The table below lists the effective hole mass, band gap and effective electron mass of 12 crystals of four elements, as calculated with GLLB-SC in GPAW. All crystal structures had been relaxed with PBEsol before the present calculations were made. The mean atomic mass is not a calculated result. It follows directly from the chemical formula.

```
crystal       structure  hole mass (mₑ)  band gap (eV)  electron mass (mₑ)  mean atomic mass (u)
ZnHgSeS             R3m            0.19           0.97                0.08                    94
Al3GaSb3As           Cm            0.18           1.05                0.09                    74
GaB2PN2            P3m1            0.39           1.08                0.34                    25
ZnSnSeS             R3m            0.58           1.18                0.52                    74
Zn3Cd3Te5S           Cm            0.26           1.35                0.11                   100
BaLiGaP2          I-4m2            0.33           1.37                0.37                    55
Mg2Cd4Te3Se3       P3m1            0.34           1.38                0.14                    93
ZnCd4Se2S3         Imm2            0.39           1.78                0.14                    77
Zn3CdSeS3            Pm            0.46           2.89                0.17                    60
MgCdSeS             R3m            0.51           3.23                0.21                    62
MgZnCd2S4           I-4            0.51           3.48                0.23                    55
Mg3CdH6F2          Amm2            1.16           5.30                0.63                    19
```

Of the crystals in the table, Mg3CdH6F2 has the largest effective electron mass, at 0.63 mₑ, and ZnHgSeS has the smallest, at 0.08 mₑ. In general, crystals with a higher mean atomic mass have a smaller effective electron mass, although the relation is not strict. The tendency is not followed by ZnSnSeS and MgZnCd2S4. Here ZnSnSeS has the higher mean atomic mass, 74 u compared with 55 u, while its effective electron mass of 0.52 mₑ is larger than the value of 0.23 mₑ for MgZnCd2S4.